Listed below are maximum shift of a host atom and outward shift of the neighbours of 13 point defects in crystals that contain cobalt. All values were calculated with MEAM using LAMMPS 22 Jul 2025.

| crystal | crystal structure | defect | max. shift of a host atom (Å) | mean outward shift of neighbours (Å) |
|---|---|---|---|---|
| Co5Ni4 | I4/mmm | Co vacancy (next to 8 Co and 4 Ni), cell of 26 atoms | 0.02 | -0.005 |
| CoNi | R-3m | Ni-on-Co antisite, cell of 32 atoms | 0.00 | 0.000 |
| MnFeCoNi5 | P4/mmm | Ni vacancy (next to 2 Co, 2 Fe, 2 Mn and 6 Ni), cell of 31 atoms | 0.11 | -0.001 |
| TiCo2 | cubic Laves | Co-on-Ti antisite, cell of 24 atoms | 0.07 | -0.011 |
| CoPd3 | Cu3Au type | Co-on-Pd antisite, cell of 32 atoms | 0.03 | -0.019 |
| AlCo | CsCl type | Al-on-Co antisite, cell of 32 atoms | 0.08 | 0.079 |
| CoCu5 | R-3m | Co vacancy, cell of 23 atoms | 0.10 | -0.100 |
| CoNi3 | Cu3Au type | Ni vacancy, cell of 31 atoms | 0.01 | 0.007 |
| MnCo2Ni | Pmm2 | Co vacancy (next to 6 Co, 4 Mn and 2 Ni), cell of 31 atoms | 0.05 | -0.006 |
| Al4CoNi3 | Im-3m | Ni-on-Al antisite, cell of 32 atoms | 0.20 | 0.107 |
| Al3Co2Ni | P-3m1 | Ni vacancy, cell of 35 atoms | 0.04 | -0.039 |
| Fe5Co3 | Im-3m | Fe vacancy (next to 8 Fe), cell of 31 atoms | 0.08 | -0.077 |
| FeCoNi | P3m1 | Co-on-Fe antisite, cell of 27 atoms | 0.03 | -0.010 |

Across these crystals, maximum shift of a host atom and outward shift of the neighbours appear unrelated. Split by whether they contain aluminium, the crystals give mean maximum shifts of a host atom of 0.11 Å for the 3 that do and 0.05 Å for the others. Of all entries, the Ni-on-Al antisite in Al4CoNi3 has the largest maximum shift of a host atom (0.20 Å) and the Ni-on-Co antisite in CoNi the smallest (0.00 Å).